The density of states near the Fermi level and Fermi velocity shown for the following 14 crystals that contain tantalum were obtained by calculation, with LDA as the method and GPAW as the code. The crystal structures had been relaxed with r2SCAN before these calculations. The mean atomic mass is not a result of the calculations. It follows directly from the formula.

```
crystal    structure  mean atomic mass (u)  DOS within 0.2 eV of the Fermi level (states/eV per atom)  mean Fermi velocity (×10⁵ m/s)
TaRu3     Cu3Au type                121.04                                                      1.133                             4.8
TaVRu2        P4/mmm                108.51                                                      0.985                             3.4
TaCo2Rh       P4/mmm                100.43                                                      0.884                             3.0
TaNbRe2         C2/m                161.57                                                      0.584                             6.1
Ta2AlCu         Pmmm                113.11                                                      0.547                             4.0
Ta3Ru         P4/mmm                160.98                                                      0.478                             5.0
Ta2NbIr      Heusler                161.76                                                      0.463                             3.6
TaMoC2        P4/mmm                 75.23                                                      0.460                             6.8
TaNbC2         P-6m2                 74.47                                                      0.435                             6.2
TaC         P6_3/mmc                 96.48                                                      0.429                             6.2
TaIr3     Cu3Au type                189.40                                                      0.390                             5.9
TaC      zinc blende                 96.48                                                      0.379                             6.7
TaZn3     Cu3Au type                 94.27                                                      0.323                             5.8
HfTaC2          R-3m                 95.87                                                      0.287                             7.3
```

On the whole, the Fermi velocity and the density of states near the Fermi level move in opposite directions: a higher Fermi velocity mostly goes with a lower density of states near the Fermi level. For TaMoC2 and TaZn3, the relation is reversed. The Fermi velocity of TaMoC2 is higher (6.8 ×10⁵ m/s against 5.8 ×10⁵ m/s), but its density of states near the Fermi level is higher (0.460 states/eV per atom against 0.323 states/eV per atom). Of all entries, TaCo2Rh shows the lowest Fermi velocity, 3.0 ×10⁵ m/s, while HfTaC2 shows the highest, 7.3 ×10⁵ m/s.